Computed band gap and electron affinity of films that contain lithium

For 9 films that contain lithium, we calculated band gap and electron affinity with TPSS as implemented in VASP 6.6.1, and the results are collected below. Before these calculations, the crystal structures were relaxed with a different method, PBE.

```
crystal        crystal structure    film  band gap (eV)  electron affinity (eV)
LiBiO3(11-20)               R-3c  10.9 Å            0.2                    7.21
Li3Sb(110)                 Fm-3m   9.3 Å            1.1                    2.74
Li3As(110)                 Fm-3m  19.5 Å            1.3                    2.63
Li3PSe4(100)               I-42m  14.9 Å            1.5                    3.94
LiTaO3(11-20)                R3c  10.4 Å            3.6                    3.11
Li2S(111)           antifluorite   9.9 Å            3.8                    0.95
LiAlO2(11-20)               R-3m  12.7 Å            3.8                    2.08
LiI(10-10)              wurtzite  15.8 Å            4.7                    1.97
Li2BrCl(110)              P4/mmm   5.3 Å            5.6                    1.45
```

If you compare crystals two at a time, the one with the larger electron affinity mostly has the smaller band gap. The tendency does not hold for Li3PSe4(100) and Li3Sb(110). The electron affinity is 3.94 eV for Li3PSe4(100) and 2.74 eV for Li3Sb(110), while the band gap is 1.5 eV and 1.1 eV respectively, so the band gap of Li3PSe4(100) is larger. Looking at the band gap, Li2BrCl(110) sits at the top with 5.6 eV, while LiBiO3(11-20) is at the bottom with 0.2 eV.